Calculated elastic constant C11 and density of crystals that contain hafnium

Here we collect 10 crystals that contain hafnium. For each one the table gives the elastic constant C11 and density, calculated with PET-MAD-S 1.6 using UPET.

| crystal | structure | C11 (GPa) | density (g/cm³) |
|---|---|---|---|
| ZrHfGe2O8 | I-4 | 424 | 7.2 |
| ZrHf2PC | R3m | 247 | 9.4 |
| ScHfN2 | R-3m | 434 | 9.1 |
| CsKHfF6 | P3m1 | 43 | 4.8 |
| Hf4TaN5 | I4/mmm | 397 | 14.0 |
| HfTi2CN2 | I4mm | 466 | 8.2 |
| Hf4C3N | Pm-3m | 517 | 12.9 |
| Ba2HfSe4 | I4/mmm | 100 | 5.9 |
| Ba2ZrHfTe6 | P-3m1 | 56 | 6.3 |
| HfGaP2F | P-6m2 | 77 | 5.8 |

The density ranges from 4.8 g/cm³ for CsKHfF6 up to 14.0 g/cm³ for Hf4TaN5. On the whole, a higher elastic constant C11 goes with a higher density in this table. Expect some exceptions. Not every pair follows this. For HfTi2CN2 the elastic constant C11 is 466 GPa and the density is 8.2 g/cm³. For Hf4TaN5 they are 397 GPa and 14.0 g/cm³. So the higher elastic constant C11 here comes with the lower density. Averaged over the 4 crystals that contain nitrogen, the density is 11.1 g/cm³, compared with 6.6 g/cm³ for the rest.